# Crystals that contain selenium and their calculated density and effective electron mass

The table below lists the density and effective electron mass of 14 crystals that contain selenium, all calculated with r2SCAN in the unnamed plane-wave code.

| crystal | structure | density (g/cm³) | electron mass (mₑ) |
|---|---|---|---|
| Bi2SeO6 | Ccce | 7.862 | 0.5 |
| Zr3HfSe8 | I-42m | 6.177 | 0.3 |
| GaAg2BSe4 | I-4 | 5.785 | 0.1 |
| ZnCd3Se4 | P-43m | 5.482 | 0.1 |
| ScAgSeS | R3m | 5.300 | 1.2 |
| MgZnCd2Se4 | Amm2 | 4.924 | 0.1 |
| Li2HgSiSe4 | Aem2 | 4.744 | 0.3 |
| Ca2CdSe2F2 | P-4m2 | 4.618 | 0.3 |
| AlInCu2SeS3 | P1 | 4.493 | 0.2 |
| Ba3SeS2 | P-3m1 | 4.479 | 0.4 |
| Zn2CdSn3Se3S3 | P31m | 4.439 | 0.4 |
| GeSe2 | P6_222 | 3.678 | 0.1 |
| Mg5HgSe2S4 | Cm | 3.458 | 0.3 |
| CuAg2SeC3S2N3 | Cm | 3.221 | 0.5 |

Knowing the density of a crystal in this table tells us little about its effective electron mass.